**The mean nearest-neighbour distance, bulk modulus and longitudinal speed of sound of crystals of space group P2/m that contain silicon**

The 10 crystals of space group P2/m that contain silicon in the table below are compared by their mean nearest-neighbour distance, bulk modulus and longitudinal speed of sound, which were computed with UPET 0.3.1 at the PET-MAD-S 1.6 level.

```
crystal     mean nearest-neighbour distance (Å)  bulk modulus (GPa)  longitudinal speed of sound (km/s)
CuAu3Si4                                 2.4804              121.91                                4.11
BaSrSi4                                  2.6849               51.37                                4.99
TaW2MoSi8                                2.6030              182.30                                6.70
W3MoSi8                                  2.5866              200.56                                6.91
NbW2MoSi8                                2.6010              186.00                                7.14
Ti2NbSi2Ge                               2.5825              125.80                                5.84
VW2MoSi8                                 2.5518              194.13                                7.32
Ti4Si3Ge                                 2.6037              129.05                                6.12
Hf4Si3Ge                                 2.7019              117.67                                4.16
Zr4Si3Ge                                 2.7369              102.08                                5.07
```

There is a tendency in the table for a higher bulk modulus to go together with a higher longitudinal speed of sound, even if not every crystal fits it. One exception can be seen when comparing CuAu3Si4 with BaSrSi4. Although CuAu3Si4 has the higher bulk modulus (121.91 GPa against 51.37 GPa), its longitudinal speed of sound of 4.11 km/s is lower than that of BaSrSi4, which is 4.99 km/s. When only one element is changed down a group, as in Ti4Si3Ge 129.05 GPa, Zr4Si3Ge 102.08 GPa, Hf4Si3Ge 117.67 GPa, the bulk modulus goes up at some steps and down at others.